Calculated density of states near the Fermi level, formation energy and mean nearest-neighbour distance for crystals that contain chromium

Below are 14 crystals that contain chromium with their density of states near the Fermi level, formation energy and mean nearest-neighbour distance. All values were calculated in VASP 6.6.1 at the PBEsol level.

```
crystal     structure  DOS within 0.2 eV of the Fermi level (states/eV per atom)  formation energy (eV/atom)  mean nearest-neighbour distance (Å)
Cr2AlSi      P6_3/mmc                                                      1.095                      -0.014                                 2.52
MnCr3GaSn        P4mm                                                      0.858                       0.086                                 2.48
Cr4CN3          Pm-3m                                                      0.820                      -0.355                                 2.02
TiCr4C5          R-3m                                                      0.786                      -0.124                                 2.03
ScCrInC         P-6m2                                                      0.782                      -0.293                                 2.31
CrFeCu4Ge2       R-3m                                                      0.666                       0.195                                 2.51
Cr3RuAs4         P2/m                                                      0.623                      -0.141                                 2.49
Cr3GaB4          Pmmm                                                      0.556                      -0.403                                 1.95
V3CrMoN5         P3m1                                                      0.483                      -1.085                                 2.05
CrSnO3            R3c                                                      0.465                      -1.621                                 2.01
HfCr2N3        I4/mmm                                                      0.464                      -0.993                                 2.03
CrReS4           P2/m                                                      0.373                      -0.554                                 2.26
La2CrO4        I4/mmm                                                      0.335                      -2.891                                 2.08
CrRuB8           P2/m                                                      0.283                      -0.195                                 1.81
```

Cr2AlSi has the highest density of states near the Fermi level, at 1.095 states/eV per atom. CrRuB8 has the lowest, at 0.283 states/eV per atom. Where the formation energy is higher, the density of states near the Fermi level tends to be higher as well. Compare CrRuB8 with V3CrMoN5: CrRuB8 has the higher formation energy (-0.195 eV/atom against -1.085 eV/atom) but the lower density of states near the Fermi level (0.283 states/eV per atom against 0.483 states/eV per atom). The same happens with CrFeCu4Ge2 against Cr4CN3. CrFeCu4Ge2 shows the higher formation energy, 0.195 eV/atom to -0.355 eV/atom, while its density of states near the Fermi level of 0.666 states/eV per atom is lower than the 0.820 states/eV per atom of Cr4CN3. The 3 crystals that contain carbon have a mean density of states near the Fermi level of 0.796 states/eV per atom, the others one of 0.564 states/eV per atom. These calculations do not show whether all of these crystals can be made. Some exist only on paper.